Table of volume per atom, minimum direct gap and density for crystals that contain carbon

Below you'll find 20 crystals that contain carbon with their volume per atom, minimum direct gap and density. These are calculated values. The method was HSE06+D3, run in VASP. The mean atomic mass is simply taken from the composition.

```
crystal,volume per atom (Å³),minimum direct gap (eV),mean atomic mass (u),density (g/cm³)
CS2 (Pbcn),30.325,4.1,25.38,1.4
HC2 (P2_1/c),9.696,3.3,8.34,1.4
GeH9C3Cl (P2_1/m),11.436,6.8,10.94,1.6
CO2 (R-3c),15.177,8.5,14.67,1.6
ZnH14C14N2Cl2O (P-1),10.840,2.9,10.66,1.6
H3C4S2NO (P-1),12.751,2.0,13.20,1.7
CdH14C14N2Cl2O (P-1),11.230,2.9,12.05,1.8
C5Cl4 (P2_1/c),19.336,3.1,22.43,1.9
C11F7 (C2/m),12.652,3.1,14.73,1.9
PdH12C12N2Cl4 (P-1),11.758,2.5,13.95,2.0
C5F4 (P2_1/c),12.428,4.1,15.12,2.0
HgH14C14N2Cl2O (P-1),11.204,3.0,14.64,2.2
SnH9C3Br (P2_1/m),12.796,5.7,17.41,2.3
TeH5C9ClO (P-1),12.531,1.6,17.19,2.3
HC5SIO (P2_1/c),17.260,2.0,26.22,2.5
TeH3C4 (P2_1/c),14.031,2.8,22.33,2.6
CuCN (P6mm),18.004,3.5,29.85,2.8
PbH9C3Cl (P2_1/m),12.017,5.2,20.55,2.8
C5Br4 (P2_1/c),22.859,2.8,42.19,3.1
HgH4C3I2N (P-1),18.798,3.7,46.22,4.1
```

CO2 comes out with the largest minimum direct gap, 8.5 eV. At the other end is TeH5C9ClO, with 1.6 eV. Sorting by density doesn't bring the minimum direct gap into any clear order. Moving one element down its group, we get C5F4 4.1 eV, C5Cl4 3.1 eV, C5Br4 2.8 eV. The minimum direct gap is lower at each step.